## Formation energy and maximum atomic spin moment of crystals of space group P-3m1

Below are the formation energy and maximum atomic spin moment of 15 crystals of space group P-3m1. All values were calculated with PBE+U using VASP 6.6.1.

| crystal | formation energy (eV/atom) | max. spin moment of an atom (μB) |
|---|---|---|
| NiAg2O2F | −0.87 | 1.6 |
| VInTlO4 | −1.70 | 0.0 |
| ScCr2Mo4O17 | −2.08 | 2.6 |
| FeNi2F9 | −2.14 | 4.4 |
| Na2FeO2F | −2.18 | 4.3 |
| BaV2Ge2O8 | −2.38 | 1.9 |
| Ti2CrAg6F18 | −2.45 | 2.9 |
| Mn2CoF9 | −2.53 | 4.0 |
| Sr5V3Ni2O15 | −2.56 | 1.7 |
| K3LuV2O8 | −2.75 | 0.0 |
| Li2MnF6 | −2.86 | 3.0 |
| Sr5V4O15 | −2.88 | 0.0 |
| Na6VMn2F18 | −2.90 | 3.0 |
| AlFe2F9 | −3.07 | 4.4 |
| Li6Ti2VF18 | −3.40 | 1.0 |

As far as this table goes, the formation energy and the maximum atomic spin moment look unrelated. The formation energy barely separates Sr5V4O15 from Na6VMn2F18, at −2.88 eV/atom and −2.90 eV/atom, while the maximum atomic spin moment does, at 0.0 μB and 3.0 μB. Averaged over the 3 crystals that contain nickel, the formation energy is −1.86 eV/atom. The other crystals average −2.60 eV/atom.